### Calculated density of states near the Fermi level and work function for films that contain tantalum

The density of states near the Fermi level and work function tabulated here were calculated for 7 films that contain tantalum. The calculations used r2SCAN and were run in VASP. Each structure had already been relaxed with PBE, and these calculations were performed on the resulting geometries.

| crystal | crystal structure | film | DOS within 0.2 eV of the Fermi level (states/eV per atom) | work function (eV) |
|---|---|---|---|---|
| Ta2VC3(001) | Immm | 9.3 Å | 0.479 | 3.8 |
| TaMoN(100) | P4/nmm | 7.7 Å | 0.648 | 4.0 |
| Hf2TaNbC4(010) | C2/m | 4.8 Å | 0.476 | 3.8 |
| Ta3B2(100) | P4/mbm | 12.4 Å | 0.434 | 4.1 |
| TiTaRe2(110) | Heusler | 4.5 Å | 1.152 | 4.6 |
| TaNbAl6(010) | C2/m | 3.9 Å | 0.793 | 4.3 |
| Ta2Ni(101) | I4/mcm | 9.6 Å | 1.016 | 4.3 |

There is a general tendency for the work function to be larger where the density of states near the Fermi level is higher, although the pattern is not strict. An exception is Ta2VC3(001) compared with Ta3B2(100): although the density of states near the Fermi level of Ta2VC3(001) is higher (0.479 states/eV per atom against 0.434 states/eV per atom), its work function is smaller (3.8 eV against 4.1 eV).